Computed density of states near the Fermi level and Fermi velocity for crystals of three elements

For this table we took 10 crystals of three elements and ran AM05 calculations in VASP to get their density of states near the Fermi level and Fermi velocity. The geometries came from an earlier relaxation with PBEsol. The mean atomic mass column came from the formulas, not from the calculations.

```
crystal	mean atomic mass (u)	DOS within 0.2 eV of the Fermi level (states/eV per atom)	mean Fermi velocity (×10⁵ m/s)
VNiSi (half-Heusler)	45.91	1.351	1.415
Co2BrN (P3m1)	52.94	1.069	1.656
HfVCd (I4mm)	113.95	0.992	2.619
VMnAs2 (P-3m1)	63.93	0.809	2.626
Ti2AlMo (Heusler)	54.67	0.711	3.163
CdPbP2 (R3m)	95.39	0.191	3.894
TaVH (Cm)	77.63	0.620	4.462
TaWC (P3m1)	125.60	0.326	6.719
NiPtTe2 (R3m)	127.24	0.503	6.954
TaNbC2 (P4/mmm)	74.47	0.334	8.699
```

Looking down the Fermi velocity column, TaNbC2 came out on top with 8.699 ×10⁵ m/s, while VNiSi was at the other end with 1.415 ×10⁵ m/s. When we lined up density of states near the Fermi level against Fermi velocity, the crystals with a higher density of states near the Fermi level mostly had a lower Fermi velocity, though not in every case. Take NiPtTe2 and CdPbP2. NiPtTe2 had a higher density of states near the Fermi level (0.503 states/eV per atom vs. 0.191 states/eV per atom) but a higher Fermi velocity (6.954 ×10⁵ m/s vs. 3.894 ×10⁵ m/s), which went against the trend.